### Table of elastic constant C44 and elastic constant C11: crystals of four elements

The table below lists the elastic constant C44 and elastic constant C11 of 9 crystals of four elements, calculated at the SevenNet-l3i5 level with SevenNet. Mean atomic mass is included for reference. It is set by the formula and is not a calculated quantity.

```
crystal       structure  C44 (GPa)  C11 (GPa)  mean atomic mass (u)
CsPbIF2          P4/mmm        5.1      50.93                101.00
ScTiBi2O6            R3       31.6     123.89                 60.68
In3Ni2Cu3Pd4       P3m1        7.2     170.20                 89.85
Ba2MgTeO6         Fm-3m       88.0     176.55                 52.26
Ti2NbAs2C          P3m1       79.8     205.66                 58.42
Cr2FeRuN         P4/mmm       18.7     316.90                 54.98
LaScAl2O6         Fm-3m      133.2     325.52                 33.38
Hf2SiSnO8         I-4m2       46.7     330.82                 52.65
HfCrCN              R3m       70.9     383.38                 64.13
```

Crystals whose mean atomic mass is higher mostly show a lower elastic constant C44. Compare HfCrCN with Cr2FeRuN: mean atomic mass 64.13 u against 54.98 u, elastic constant C44 70.9 GPa against 18.7 GPa. Here the higher mean atomic mass comes with a higher elastic constant C44, contrary to the tendency. Ti2NbAs2C and Hf2SiSnO8 should be flagged as well. In spite of the higher mean atomic mass of Ti2NbAs2C (58.42 u, compared with 52.65 u for Hf2SiSnO8), the elastic constant C44 of Ti2NbAs2C is higher, at 79.8 GPa against 46.7 GPa. The highest elastic constant C44 belongs to LaScAl2O6 (133.2 GPa) and the lowest to CsPbIF2 (5.1 GPa).